**Formation energy and volume per atom of crystals that contain vanadium**

For 9 crystals that contain vanadium, the formation energy and volume per atom listed here come from calculations with PBE, carried out in VASP.

| crystal | structure | formation energy (eV/atom) | volume per atom (Å³) |
|---|---|---|---|
| TaV2Ga2 | P4/mbm | -0.18 | 15.1 |
| V4Ru11Ge5 | R-3m | -0.24 | 13.8 |
| TiV2As | I4/mcm | -0.24 | 14.7 |
| La2V2ZnGa8 | I4/mmm | -0.25 | 19.8 |
| VNiAs | Pnma | -0.40 | 13.1 |
| V3Ga3PtRh2 | P-62m | -0.41 | 14.3 |
| V10Ge6B | P-31m | -0.43 | 13.4 |
| Li2NbVO6 | Amm2 | -2.39 | 13.4 |
| HfVO4 | P-42_1m | -2.90 | 11.3 |

At one end of the range stands TaV2Ga2, whose formation energy of -0.18 eV/atom is the highest here. At the other end is HfVO4, with -2.90 eV/atom. As a rule, crystals with a higher formation energy here also have a larger volume per atom, though the pattern is not without exceptions. The trend does not always hold. V4Ru11Ge5 has a higher formation energy than La2V2ZnGa8 (-0.24 eV/atom against -0.25 eV/atom), yet its volume per atom is smaller: 13.8 Å³ compared with 19.8 Å³. Calculations like these do not establish that every crystal listed can be made, and some exist only as theoretical proposals.